### Defect formation energy, gap between filled and empty levels and maximum atomic spin moment for a set of hydrogen interstitials

This table gives the defect formation energy, gap between filled and empty levels and maximum atomic spin moment for 6 hydrogen interstitials. The values come from calculations with PBEsol, done in CP2K 2026.2.

| crystal | crystal structure | defect | defect formation energy (eV) | gap between filled and empty levels (eV) | max. spin moment of an atom (μB) |
|---|---|---|---|---|---|
| ZnS | I-4m2 | H interstitial, −1% biaxial strain in the (001) plane, cell of 33 atoms | 2.430 | 0.00 | 0.3 |
| K3NaS2O8 | P-3m1 | H interstitial, cell of 29 atoms | 2.205 | 0.47 | 0.4 |
| SiO2 | P1 | H interstitial, cell of 25 atoms | 2.288 | 4.97 | 1.0 |
| TiO2 | Pnma | H interstitial, cell of 25 atoms | 2.240 | 2.90 | 0.9 |
| RbLiSe | P4/nmm | H interstitial, cell of 25 atoms | 1.995 | 0.00 | 0.6 |
| SrCu2S2 | I4/mmm | H interstitial, cell of 46 atoms | 1.462 | 0.00 | 0.2 |

- The mean gap between filled and empty levels is 2.78 eV for the 3 crystals that contain oxygen. It is 0.00 eV for the remaining crystals.
- As a tendency, the maximum atomic spin moment is larger in crystals whose gap between filled and empty levels is larger. This does not hold for every pair.
- Compare the H interstitial in K3NaS2O8 with the H interstitial in RbLiSe. The gap between filled and empty levels is larger for the H interstitial in K3NaS2O8 (0.47 eV) than for the H interstitial in RbLiSe (0.00 eV). Still, the maximum atomic spin moment of the H interstitial in K3NaS2O8 is smaller, at 0.4 μB against 0.6 μB.

The defect energies assume exchange of atoms with the pure elements. The defects are neutral.